The elastic constant C33, Poisson's ratio, Debye temperature and maximum zone-centre phonon frequency without LO shift of 20 crystals that contain calcium are tabulated below. I obtained them from calculations with PBEsol, carried out in VASP.

| crystal | structure | C33 (GPa) | Poisson's ratio | elastic Debye temperature (K) | max. phonon at Γ, no LO shift (cm⁻¹) |
|---|---|---|---|---|---|
| CaMoSe4 | I4_1/a | 42.0 | 0.4016 | 146 | 336 |
| Ca2AsCl | R-3m | 49.2 | 0.2562 | 291 | 237 |
| Ca2AsBr | R-3m | 51.1 | 0.2480 | 267 | 235 |
| Ca2PCl | R-3m | 56.1 | 0.2465 | 352 | 276 |
| Ca2PI | R-3m | 57.1 | 0.2399 | 279 | 255 |
| CaGaSnH | P3m1 | 58.2 | 0.2155 | 318 | 1258 |
| CaAuAs | P6_3mc | 63.1 | 0.2800 | 243 | 224 |
| CaSi2 | CdI2 type | 67.7 | 0.2766 | 433 | 434 |
| CaMgSi | P4/nmm | 92.9 | 0.2099 | 470 | 314 |
| Ca2MgSe3 | P-3m1 | 97.9 | 0.2414 | 340 | 287 |
| CaZnC2O6 | R-3 | 113.9 | 0.3264 | 514 | 1413 |
| CaZn5O6 | R3 | 149.4 | 0.3746 | 373 | 579 |
| CaPd2As2 | I4/mmm | 157.7 | 0.3621 | 261 | 251 |
| CaCo2Ge2 | I4/mmm | 163.2 | 0.2440 | 426 | 308 |
| CaMgGe2O6 | R-3 | 175.8 | 0.2642 | 562 | 641 |
| CaNi2Si2 | I4/mmm | 183.0 | 0.2836 | 472 | 361 |
| CaRh2Si2 | I4/mmm | 208.2 | 0.2456 | 477 | 423 |
| CaIrSi3 | I4mm | 210.9 | 0.3279 | 357 | 391 |
| CaPd5 | P6/mmm | 268.3 | 0.3078 | 332 | 280 |
| CaPt5 | P6/mmm | 404.9 | 0.3092 | 295 | 237 |

I find the highest maximum zone-centre phonon frequency without LO shift for CaZnC2O6, 1413 cm⁻¹, and the lowest maximum zone-centre phonon frequency without LO shift for CaAuAs, 224 cm⁻¹. I see a tendency for the Debye temperature to follow the maximum zone-centre phonon frequency without LO shift: where the maximum zone-centre phonon frequency without LO shift is higher, the Debye temperature is mostly higher too. An example against the trend: CaGaSnH has a higher maximum zone-centre phonon frequency without LO shift than CaMgSi, 1258 cm⁻¹ compared with 314 cm⁻¹, and still a lower Debye temperature, 318 K compared with 470 K. Crystals that contain oxygen (3 of them) average 878 cm⁻¹ in maximum zone-centre phonon frequency without LO shift, while the remaining ones average 359 cm⁻¹.

Calculations of this kind cannot tell me whether every crystal here can be made, and some are known only on paper.